The table summarizes PBEsol results from VASP for the Grüneisen parameter, elastic constant C11, formation energy and Young's modulus of 8 crystals of space group P-43m.

```
crystal   Grüneisen parameter at 300 K  C11 (GPa)  formation energy (eV/atom)  Young's modulus (GPa)
CdHg3Te4                         0.594      52.59                      -0.200                  37.38
Cu3SbTe4                         1.708      79.51                       0.046                  57.55
NbCu3Te4                         0.833      70.34                      -0.251                  58.84
Cu3PSe4                          1.041      92.94                      -0.114                  63.90
GaIn3As4                         0.666      83.70                      -0.211                  73.56
In4AsN3                          0.818     134.84                       0.110                  97.99
Si7Ge                            0.460     151.37                       0.007                 147.89
Si7C                             0.349     180.73                       0.167                 173.24
```

There is a general trend for the elastic constant C11 to be higher where the formation energy is higher. Not every crystal follows this pattern. Compare Cu3SbTe4 and Cu3PSe4, whose formation energy values are 0.046 eV/atom and -0.114 eV/atom, respectively. Although the formation energy of Cu3SbTe4 is higher, its elastic constant C11 (79.51 GPa) is lower than that of Cu3PSe4 (92.94 GPa). Of all entries, Si7C shows the highest formation energy, 0.167 eV/atom, and NbCu3Te4 the lowest, -0.251 eV/atom.